The following table holds the maximum shift of a host atom, density of states near the Fermi level and outward shift of the neighbours of 17 aluminium vacancies. The values come from calculations in VASP 6.6.1 with PBEsol.

| crystal | crystal structure | defect | max. shift of a host atom (Å) | DOS within 0.4 eV of the Fermi level (states/eV per atom) | mean outward shift of neighbours (Å) |
|---|---|---|---|---|---|
| SrAl4 | I4/mmm | Al vacancy (5-fold site), cell of 44 atoms | 0.3 | 0.322 | -0.2 |
| ScAl2 | cubic Laves | Al vacancy, cell of 23 atoms | 0.1 | 0.707 | -0.1 |
| Al4CuRu | P4/mmm | Al vacancy, cell of 23 atoms | 0.3 | 0.369 | -0.1 |
| Al4Cu | Immm | Al vacancy (next to 11 Al and 1 Cu), cell of 34 atoms | 0.1 | 0.388 | -0.1 |
| Al3Ni2 | P-3m1 | Al vacancy (6-fold site), cell of 29 atoms | 0.1 | 0.341 | -0.1 |
| Al6CoRu3 | P3m1 | Al vacancy (site 2 of 6), cell of 29 atoms | 0.2 | 0.653 | 0.0 |
| Al7Cu | C2/m | Al vacancy (site 3 of 4), cell of 23 atoms | 0.3 | 0.413 | 0.0 |
| Ti2TaNbAl12 | Pmmm | Al vacancy (site 6 of 6), cell of 31 atoms | 0.1 | 0.461 | 0.0 |
| TiNbAl6 | C2/m | Al vacancy (next to 8 Al, 3 Nb and 1 Ti), cell of 23 atoms | 0.2 | 0.509 | 0.0 |
| Al5Ag3 | Amm2 | Al vacancy (site 1 of 4), cell of 31 atoms | 0.1 | 0.335 | 0.0 |
| Al3Pt2 | P-3m1 | Al vacancy (6-fold site), cell of 29 atoms | 0.0 | 0.227 | 0.0 |
| TiTaAl4 | Amm2 | Al vacancy (site 2 of 4), cell of 35 atoms | 0.1 | 0.445 | 0.0 |
| TiTa2NbAl12 | Pmmm | Al vacancy (site 5 of 6), cell of 31 atoms | 0.1 | 0.373 | 0.0 |
| TiTaAl6 | P4/mmm | Al vacancy (next to 8 Al and 4 Ta), cell of 31 atoms | 0.1 | 0.438 | 0.0 |
| AlSb | Cmcm | Al vacancy, cell of 31 atoms | 0.1 | 0.366 | 0.0 |
| AlRe2 | I4/mmm | Al vacancy, cell of 26 atoms | 0.1 | 0.470 | 0.0 |
| Al3S4 | Fd-3m | Al vacancy (4-fold site), cell of 55 atoms | 0.1 | 0.158 | 0.0 |

The density of states near the Fermi level ranges from 0.158 states/eV per atom for the Al vacancy in Al3S4 to 0.707 states/eV per atom for the Al vacancy in ScAl2. No consistent trend connects the density of states near the Fermi level with the maximum shift of a host atom here. For the Al vacancy in Al4CuRu and the Al vacancy in TiTa2NbAl12, the density of states near the Fermi level nearly coincides (0.369 states/eV per atom, 0.373 states/eV per atom), while the maximum shift of a host atom separates them (0.3 Å, 0.1 Å).